Minimum direct gaps in crystals of space group P3m1 that contain nitrogen

The table lists the calculated minimum direct gaps of 10 crystals of space group P3m1 that contain nitrogen, obtained with WC in FLEUR MaX-R8.1. Before these calculations, the structures were relaxed with PBE. The column for mean atomic mass reflects the formula alone, not the calculations.

| crystal | mean atomic mass (u) | minimum direct gap (eV) |
|---|---|---|
| GaSbN2 | 55 | 0.69 |
| ScInN2 | 47 | 1.30 |
| GaInBN3 | 40 | 0.72 |
| Ga3AlN4 | 37 | 2.08 |
| YAlN2 | 36 | 2.48 |
| Sc2InBN4 | 34 | 1.04 |
| YScAlN3 | 34 | 1.47 |
| AlGaBN3 | 25 | 3.17 |
| MgSiN2 | 20 | 1.47 |
| AlBN2 | 16 | 4.88 |

Crystals with a higher mean atomic mass generally have a smaller minimum direct gap. Although the mean atomic mass of Ga3AlN4 is higher than that of Sc2InBN4 (37 u against 34 u), its minimum direct gap is larger (2.08 eV against 1.04 eV). Crystals that contain aluminium, 5 in number, average a minimum direct gap of 2.82 eV, the others 1.04 eV. The largest minimum direct gap, 4.88 eV, belongs to AlBN2, the smallest, 0.69 eV, to GaSbN2.

Such calculations leave open whether every one of these crystals can be made, and some are known only on paper.